### Band gap and effective electron mass for crystals that contain sulfur, as calculated

For 13 crystals that contain sulfur, the table gives the band gap and effective electron mass. These are calculated values, obtained with TASK in GPAW. Before these calculations, the structures were relaxed with a different method, HSE06.

| crystal | structure | band gap (eV) | electron mass (mₑ) |
|---|---|---|---|
| GaInCu2S4 | I-42m | 1.1 | 0.20 |
| Cu2HgSiTeSeS2 | Cm | 0.8 | 0.26 |
| MgZn2CdS4 | I-42m | 3.7 | 0.27 |
| MgCuAgSiS4 | I-4 | 2.9 | 0.32 |
| GaInS2 | R3m | 1.3 | 0.33 |
| ScInS2 | R3m | 0.9 | 0.38 |
| Mg2TeS | Cm | 4.1 | 0.40 |
| SnSeS | Pc | 2.8 | 0.61 |
| SnS2 | I-42d | 3.2 | 0.69 |
| HfCdCu2S4 | I-42m | 1.7 | 0.70 |
| Au2SiPbS4 | I222 | 2.7 | 0.77 |
| CaCu2GeSe2S2 | C2 | 1.8 | 0.82 |
| Sc2CuAgS4 | I-4 | 1.9 | 1.07 |

Knowing the band gap of a crystal in this table tells us little about its effective electron mass. Averaged over the 3 crystals that contain magnesium, the band gap is 3.6 eV, compared with 1.8 eV for the remaining crystals. The band gap is largest for Mg2TeS, at 4.1 eV, and smallest for Cu2HgSiTeSeS2, at 0.8 eV.